# A look at volumes per atom in crystals that contain zirconium

For 13 crystals that contain zirconium, we calculated the volumes per atom. The calculations used r2SCAN and were carried out in the unnamed code. The calculations did not produce the mean atomic mass. It follows from the formula of each crystal.

<table>
<tr><th>crystal</th><th>structure</th><th>mean atomic mass (u)</th><th>volume per atom (Å³)</th></tr>
<tr><td>ZrTi3N4</td><td>Pm-3m</td><td>36.36</td><td>10.25</td></tr>
<tr><td>SrCaZr2O6</td><td>Fm-3m</td><td>40.61</td><td>14.09</td></tr>
<tr><td>ZrHfTi2O8</td><td>I-4m2</td><td>41.12</td><td>12.22</td></tr>
<tr><td>Na2La2Zr3O10</td><td>I4/mmm</td><td>44.56</td><td>14.62</td></tr>
<tr><td>ZrAs2S6</td><td>P4_2/m</td><td>48.16</td><td>27.82</td></tr>
<tr><td>KZr2BiO6</td><td>C2/m</td><td>52.65</td><td>18.28</td></tr>
<tr><td>ZrTiSi</td><td>P4/nmm</td><td>55.73</td><td>17.61</td></tr>
<tr><td>ZrHfGa2P4F2</td><td>Imm2</td><td>57.11</td><td>19.09</td></tr>
<tr><td>ZrTaNbSi6</td><td>P2</td><td>59.29</td><td>15.11</td></tr>
<tr><td>Zr3C2</td><td>P6_3/mmc</td><td>59.54</td><td>15.87</td></tr>
<tr><td>ZrHf3O8</td><td>Amm2</td><td>62.89</td><td>11.15</td></tr>
<tr><td>ZrTa4C5</td><td>C2/m</td><td>87.51</td><td>11.44</td></tr>
<tr><td>ZrIr3</td><td>Cu3Au type</td><td>166.97</td><td>15.46</td></tr>
</table>

At the top of the volume per atom scale sits ZrAs2S6, with 27.82 Å³. At the bottom sits ZrTi3N4, with 10.25 Å³. Knowing the volume per atom of a crystal here says little about its mean atomic mass.

Calculations like these cannot tell whether every one of these crystals can actually be made. Some of them exist only on paper.